## Chlorine-doped crystals and their calculated distance to the site's neighbours and change in volume per atom

This table holds calculated values of the distance to the site's neighbours and change in volume per atom for 7 chlorine-doped crystals, obtained with r2SCAN in the unnamed code.

| crystal | crystal structure | defect | mean distance to neighbours (Å) | change in volume (%) |
|---|---|---|---|---|
| RuO3 | P6_322 | Cl-doped, cell of 24 atoms | 2.313 | 4.169 |
| K2PdBr4 | P4/mmm | Cl-doped, cell of 28 atoms | 2.336 | -0.875 |
| MgBi2O6 | P4_2/mnm | Cl-doped, cell of 36 atoms | 2.481 | 4.320 |
| PbO2 | Pa-3 | Cl-doped, cell of 24 atoms | 2.608 | 5.395 |
| Cu2ZnSnSe4 | I-4 | Cl-doped, cell of 40 atoms | 2.617 | 0.602 |
| Ge | P6_3/mmc | Cl-doped, cell of 72 atoms | 2.761 | 0.988 |
| InCuSe2 | I-42d | Cl-doped, cell of 32 atoms | 2.822 | 1.729 |

The change in volume per atom ranges from -0.875 % for Cl-doped K2PdBr4 to 5.395 % for Cl-doped PbO2. The table shows no clear relation between the change in volume per atom and the distance to the site's neighbours.